## Results for films with (010) faces: mean nearest-neighbour distance and surface energy

Each row is one of 11 films with (010) faces. The columns hold the mean nearest-neighbour distance and surface energy. We calculated them in LAMMPS with EAM.

| crystal | crystal structure | film | mean nearest-neighbour distance (Å) | surface energy (J/m²) |
|---|---|---|---|---|
| TaW(010) | Imma | 9.1 Å | 2.76 | 2.26 |
| FeCo(010) | P2_1/m | 4.0 Å | 2.41 | 1.79 |
| AgAu2Pt3(010) | Amm2 | 6.9 Å | 2.65 | 1.68 |
| CoCu5Pt(010) | Cm | 5.2 Å | 2.49 | 2.12 |
| WMo3(010) | Cmmm | 6.7 Å | 2.71 | 2.27 |
| AgW4(010) | Fmmm | 4.5 Å | 2.71 | 2.12 |
| Ta3WMo2(010) | Amm2 | 8.0 Å | 2.74 | 2.52 |
| CoNi3Pd2(010) | Amm2 | 3.7 Å | 2.48 | 1.77 |
| WMo(010) | Pmm2 | 15.6 Å | 2.72 | 2.39 |
| W3Mo(010) | Immm | 6.8 Å | 2.72 | 2.46 |
| TaMo(010) | Cmmm | 11.6 Å | 2.75 | 2.15 |

The largest mean nearest-neighbour distance belongs to TaW(010) (2.76 Å). The smallest mean nearest-neighbour distance belongs to FeCo(010) (2.41 Å). In most cases a larger mean nearest-neighbour distance goes with a higher surface energy. Take TaW(010) and W3Mo(010). The mean nearest-neighbour distance of TaW(010) is larger, 2.76 Å against 2.72 Å. But its surface energy is lower, 2.26 J/m² against 2.46 J/m².